### Density of states near the Fermi level, mean nearest-neighbour distance and surface energy across films that contain aluminium

The table lists density of states near the Fermi level, mean nearest-neighbour distance and surface energy for 14 films that contain aluminium, all computed with PBEsol in VASP.

| crystal | crystal structure | film | DOS within 0.2 eV of the Fermi level (states/eV per atom) | mean nearest-neighbour distance (Å) | surface energy (J/m²) |
|---|---|---|---|---|---|
| TaAlCo2(110) | P4/mmm | 3.9 Å | 1.015 | 2.4538 | 2.401 |
| NbAlCo2(110) | P4/mmm | 3.9 Å | 0.996 | 2.4478 | 2.329 |
| Ti2AlMo(110) | Heusler | 8.9 Å | 1.027 | 2.6441 | 2.251 |
| TiAl3(100) | I4/mmm | 7.6 Å | 0.741 | 2.7006 | 1.989 |
| Al6Co(100) | I4/mmm | 4.2 Å | 0.706 | 2.6196 | 1.581 |
| AlCu3(100) | Pmmn | 8.3 Å | 0.382 | 2.5286 | 1.548 |
| Al4CuRu(11-20) | R-3m | 4.1 Å | 0.748 | 2.4365 | 1.537 |
| Al5Ni2(110) | C2/m | 10.6 Å | 0.448 | 2.4296 | 1.515 |
| AlCuAg(010) | Imm2 | 7.9 Å | 0.315 | 2.5528 | 1.501 |
| AlPt(110) | CsCl type | 4.3 Å | 0.542 | 2.5993 | 1.341 |
| AlCu(11-20) | WC type | 12.4 Å | 0.298 | 2.5003 | 1.277 |
| Al6Ag(11-20) | R-3 | 11.3 Å | 0.405 | 2.7647 | 1.070 |
| NaAlSi(100) | P4/nmm | 12.3 Å | 0.092 | 2.7012 | 0.675 |
| AlGa2Sb2As(100) | I-4m2 | 8.0 Å | 0.496 | 2.6973 | 0.542 |

Crystals with a higher surface energy mostly have a higher density of states near the Fermi level too. Compare AlCu3(100) and AlPt(110): the surface energy of AlCu3(100) is higher (1.548 J/m² against 1.341 J/m²), while its density of states near the Fermi level is lower (0.382 states/eV per atom against 0.542 states/eV per atom).

Mean density of states near the Fermi level: 0.906 states/eV per atom for the 3 crystals that contain cobalt, 0.499 states/eV per atom for the others. Ti2AlMo(110) tops the table in density of states near the Fermi level with 1.027 states/eV per atom, while NaAlSi(100) sits at the bottom with 0.092 states/eV per atom.